## Calculated bulk modulus, formation energy, longitudinal speed of sound and Debye temperature of crystals that contain germanium

The following table gathers 11 crystals that contain germanium, together with their bulk modulus, formation energy, longitudinal speed of sound and Debye temperature as calculated at the MACE-MPA-0 level in MACE.

| crystal | structure | bulk modulus (GPa) | formation energy (eV/atom) | longitudinal speed of sound (km/s) | elastic Debye temperature (K) |
|---|---|---|---|---|---|
| ZnCo4Ge3 | R3 | 165 | -0.1668 | 5.6 | 436.3 |
| NiPd2PtGe4 | Pm | 123 | -0.4157 | 4.3 | 281.3 |
| Ru4Si3Ge | R3 | 171 | -0.5592 | 6.0 | 489.2 |
| In2CdGeP4 | I-42m | 67 | -0.1616 | 4.7 | 272.9 |
| HfGeO4 | Fmmm | 77 | -2.5707 | 5.3 | 211.2 |
| HfGeO4 | I-4m2 | 168 | -2.6630 | 6.0 | 432.2 |
| MgGeN2 | R3m | 123 | -0.4409 | 7.1 | 561.8 |
| ZrW3Si4Ge | Cm | 186 | -0.1194 | 5.4 | 393.7 |
| Al2SiGeO7 | Cm | 161 | -2.7051 | 8.4 | 691.6 |
| PtRu3Si2Ge2 | Amm2 | 170 | -0.3176 | 5.1 | 359.7 |
| Si7Ge8Sn | F-43m | 70 | 0.0510 | 5.4 | 351.3 |

- There is a general tendency in the table for the longitudinal speed of sound to increase as the Debye temperature increases.
- Not every pair follows the trend. Compare NiPd2PtGe4 and HfGeO4 (Fmmm): the Debye temperature is 281.3 K for NiPd2PtGe4 and 211.2 K for HfGeO4 (Fmmm), while the longitudinal speed of sound is 4.3 km/s and 5.3 km/s, so here the longitudinal speed of sound is lower for the crystal whose Debye temperature is higher.
- Averaged over the 3 crystals that contain oxygen, the longitudinal speed of sound comes to 6.6 km/s, compared with 5.5 km/s for the rest of the table.
- Of all the crystals here, Al2SiGeO7 has the highest longitudinal speed of sound (8.4 km/s), while NiPd2PtGe4 has the lowest (4.3 km/s).